### Transverse speed of sound, elastic constant C11 and elastic constant C13 of crystals of two elements

The table lists the transverse speed of sound, elastic constant C11 and elastic constant C13 of 12 crystals of two elements. All values were calculated with PET-OMat-S+D3(BJ) in UPET.

```
crystal  structure  transverse speed of sound (km/s)  C11 (GPa)  C13 (GPa)
Ga2Te5        I4/m                              1.80      49.55       12.1
BaCl2        P-62m                              1.96      56.89       24.8
CdTe      wurtzite                              1.46      57.72       27.9
HgTe      wurtzite                              1.29      58.92       27.3
Mg3Sb2       P-3m1                              2.15      76.91       29.9
InAs      wurtzite                              2.12      87.60       27.7
InP           R-3m                              2.51      98.33       30.2
MgO       wurtzite                              3.86     190.08       96.5
InN       wurtzite                              2.89     211.00       84.0
GaN       wurtzite                              4.37     339.99       74.1
AlN       wurtzite                              6.15     383.70       91.6
BN        wurtzite                             10.51     942.69       32.0
```

The transverse speed of sound ranges from 1.29 km/s for HgTe to 10.51 km/s for BN. The transverse speed of sound and the elastic constant C11 tend to rise together. A higher transverse speed of sound mostly goes with a higher elastic constant C11. The tendency does not hold for Ga2Te5 and HgTe. The transverse speed of sound of Ga2Te5 is higher (1.80 km/s, against 1.29 km/s for HgTe). Its elastic constant C11 is lower (49.55 GPa, against 58.92 GPa). Consider BN 10.51 km/s, AlN 6.15 km/s, GaN 4.37 km/s, InN 2.89 km/s. One element goes down a group from each crystal to the next. The transverse speed of sound falls every time. The mean transverse speed of sound is 5.98 km/s for the crystals that contain nitrogen. There are 4 of them. The mean for all other crystals is 2.14 km/s.